Computed values of transverse speed of sound, bulk modulus and isotopically pure lattice thermal conductivity at 300 K for crystals of space group P3m1

For 6 crystals of space group P3m1, the transverse speed of sound, bulk modulus and isotopically pure lattice thermal conductivity at 300 K were calculated with r2SCAN in VASP, and the results are collected in the following table.

<table>
<tr><th>crystal</th><th>transverse speed of sound (km/s)</th><th>bulk modulus (GPa)</th><th>lattice thermal conductivity at 300 K, single isotopes (W/(m K))</th></tr>
<tr><td>GaAlN2</td><td>5.062</td><td>204.28</td><td>201.1</td></tr>
<tr><td>Si5Ge</td><td>4.850</td><td>93.84</td><td>83.7</td></tr>
<tr><td>Si5Sn</td><td>4.217</td><td>83.02</td><td>54.8</td></tr>
<tr><td>GaB2SbAs2</td><td>3.692</td><td>97.18</td><td>52.6</td></tr>
<tr><td>In2AsP</td><td>2.463</td><td>62.42</td><td>39.5</td></tr>
<tr><td>HgCdTe2</td><td>1.423</td><td>39.99</td><td>1.4</td></tr>
</table>

In general, a higher bulk modulus is accompanied by a higher transverse speed of sound, although the relation is not strict. Comparison of GaB2SbAs2 with Si5Ge shows a departure from this pattern. The bulk modulus of GaB2SbAs2 is higher (97.18 GPa compared with 93.84 GPa), whereas its transverse speed of sound is lower (3.692 km/s compared with 4.850 km/s). The values of the bulk modulus extend from 39.99 GPa, obtained for HgCdTe2, up to 204.28 GPa, obtained for GaAlN2.